Here we have calculated the lattice parameter a, formation energy, density and lattice parameter b for 7 crystals of space group C222 that contain germanium, using HSE06 as the method and the unnamed code as the program, and collected the results in a table.

| crystal | a (Å) | formation energy (eV/atom) | density (g/cm³) | b (Å) |
|---|---|---|---|---|
| Ti2NbGe6 | 4.9199 | -0.43 | 7.33 | 8.5043 |
| Ti2TaGe6 | 4.9176 | -0.39 | 8.38 | 8.4992 |
| Ti2VGe6 | 4.8415 | -0.34 | 7.11 | 8.4186 |
| Ti2NbSi4Ge2 | 4.7984 | -0.52 | 5.63 | 8.2934 |
| Ti2TaSi4Ge2 | 4.7980 | -0.49 | 6.75 | 8.2899 |
| Ti2MoSi4Ge2 | 4.7433 | -0.48 | 5.86 | 8.2364 |
| Ti2VSi4Ge2 | 4.6959 | -0.47 | 5.36 | 8.1953 |

- Of all the crystals listed, Ti2NbGe6 has the largest lattice parameter b (8.5043 Å) and Ti2VSi4Ge2 the smallest (8.1953 Å).
- Ordering the table by lattice parameter b gives precisely the same sequence of crystals as ordering it by lattice parameter a.
- Among the crystals listed, 4 contain silicon. Their lattice parameter b averages 8.2538 Å, compared with 8.4740 Å for the others.